# Computed defect formation energy, maximum shift of a host atom and outward shift of the neighbours for a set of point defects in crystals that contain nitrogen

For 10 point defects in crystals that contain nitrogen, the defect formation energy, maximum shift of a host atom and outward shift of the neighbours were calculated with PET-OMat-S using UPET, and the results are collected in the following table.

```
crystal       crystal structure                                             defect  defect formation energy (eV)  max. shift of a host atom (Å)  mean outward shift of neighbours (Å)
Hf2CN                     P-3m1                  N-on-C antisite, cell of 36 atoms                         -2.18                          0.026                                 0.005
AlGaIn2N4                    Pm                Al-on-Ga antisite, cell of 32 atoms                         -1.87                          0.059                                -0.058
ZrSi2Ge2SnN8                 Pm  Zr-on-Si antisite (site 2 of 2), cell of 28 atoms                          0.13                          0.369                                 0.231
Sc2AlGaN4                P4/mmm                Al-on-Sc antisite, cell of 32 atoms                          1.25                          0.149                                -0.083
WMoN2                      P3m1                        W vacancy, cell of 35 atoms                          2.05                          0.173                                 0.073
Nb3CN2                    P-6m2                        C vacancy, cell of 23 atoms                          2.12                          0.025                                 0.025
Al5InN6                    P2/m         Al vacancy (site 2 of 3), cell of 23 atoms                          6.71                          0.219                                 0.135
Ga2InN3                   I-4m2                       Ga vacancy, cell of 29 atoms                          7.04                          0.306                                 0.294
Y2Sc3N5                    R-3m                        Y vacancy, cell of 29 atoms                          8.08                          0.175                                 0.173
LiSi2N3                  Cmc2_1                       Si vacancy, cell of 35 atoms                         11.03                          0.294                                 0.202
```

The maximum shift of a host atom ranges from 0.025 Å for the C vacancy in Nb3CN2 to 0.369 Å for the Zr-on-Si antisite in ZrSi2Ge2SnN8. Sorting the crystals by outward shift of the neighbours reveals a general tendency for the maximum shift of a host atom to be larger where the outward shift of the neighbours is larger. A counterexample is provided by the C vacancy in Nb3CN2, whose outward shift of the neighbours of 0.025 Å is larger than the -0.083 Å of the Al-on-Sc antisite in Sc2AlGaN4, while its maximum shift of a host atom of 0.025 Å is smaller than that of the Al-on-Sc antisite in Sc2AlGaN4, which is 0.149 Å. Here the defects carry no charge, and each energy refers to exchange of atoms with the pure elements.